Table of density of states near the Fermi level and maximum shift of a host atom, hydrogen interstitials

Listed: density of states near the Fermi level and maximum shift of a host atom of 16 hydrogen interstitials. All values were calculated with PBE+D3(BJ) in VASP 6.6.1.

| crystal | crystal structure | defect | DOS within 0.4 eV of the Fermi level (states/eV per atom) | max. shift of a host atom (Å) |
|---|---|---|---|---|
| NbWS4 | P-6m2 | H interstitial, cell of 25 atoms | 0.270 | 0.0 |
| NbMoS4 | P-6m2 | H interstitial, cell of 25 atoms | 0.267 | 0.0 |
| TaS2 | P6_3/mmc | H interstitial, cell of 25 atoms | 0.511 | 0.0 |
| Ti2Se3S | P3m1 | H interstitial, cell of 25 atoms | 0.341 | 0.1 |
| ReWMo2S8 | Pmm2 | H interstitial, cell of 25 atoms | 0.314 | 0.1 |
| TaNbPdS6 | Cm | H interstitial, cell of 28 atoms | 0.184 | 0.1 |
| TiSe2 | CdI2 type | H interstitial, cell of 28 atoms | 0.349 | 0.1 |
| Hf2Te2SeS | P3m1 | H interstitial, cell of 25 atoms | 0.225 | 0.1 |
| ZrHf2TeS5 | P3m1 | H interstitial, cell of 37 atoms | 0.171 | 0.2 |
| ZrHfTe2Se2 | P3m1 | H interstitial, cell of 25 atoms | 0.270 | 0.2 |
| HfTiTe4 | P-3m1 | H interstitial, cell of 25 atoms | 0.414 | 0.3 |
| ZrTe2 | CdI2 type | H interstitial, −0.75% biaxial strain in the (0001) plane, cell of 28 atoms | 0.360 | 0.3 |
| NbS2 | CdI2 type | H interstitial, +1% biaxial strain in the (0001) plane, cell of 28 atoms | 0.371 | 0.4 |
| PtSeS | P-3m1 | H interstitial, cell of 25 atoms | 0.236 | 0.5 |
| Pt2TeSe2S | Pm | H interstitial, cell of 25 atoms | 0.319 | 0.5 |
| SnO | P4/nmm | H interstitial, cell of 33 atoms | 0.071 | 0.5 |

The highest density of states near the Fermi level in the table is found for the H interstitial in TaS2 (0.511 states/eV per atom), the lowest for the H interstitial in SnO (0.071 states/eV per atom). The density of states near the Fermi level is of no clear help in judging the maximum shift of a host atom for these crystals.